Here we collect refractive index, maximum zone-centre phonon frequency without LO shift and volume per atom of 8 crystals of three elements, each value calculated with r2SCAN using the unnamed plane-wave code.

```
crystal                    long-wavelength refractive index  max. phonon at Γ, no LO shift (cm⁻¹)  volume per atom (Å³)
MgBe2N2 (P-3m1)                                         2.1                                812.73                   7.6
SrSiO3 (cubic perovskite)                               1.9                                634.72                   9.8
MgP2O6 (C2/m)                                           1.6                               1289.68                  11.2
TiSiC2 (R3m)                                            3.4                                767.12                  11.7
Ca2ZnO3 (P-3m1)                                         2.0                                534.17                  12.3
ThTi2O6 (C2/m)                                          2.2                                763.16                  12.9
Ga4AsP3 (Amm2)                                          3.1                                363.31                  20.8
Ca2MgS3 (Cc)                                            1.9                                314.35                  28.0
```

The table shows the maximum zone-centre phonon frequency without LO shift mostly running against the volume per atom: larger volume per atom, lower maximum zone-centre phonon frequency without LO shift. Not every pair follows the pattern. For TiSiC2 and SrSiO3, the volumes per atom are 11.7 Å³ and 9.8 Å³, so TiSiC2 has the larger volume per atom, yet the maximum zone-centre phonon frequencies without LO shift are 767.12 cm⁻¹ and 634.72 cm⁻¹, and the maximum zone-centre phonon frequency without LO shift of TiSiC2 is the higher one. Ca2MgS3 has the largest volume per atom in the table, at 28.0 Å³, and MgBe2N2 the smallest, at 7.6 Å³.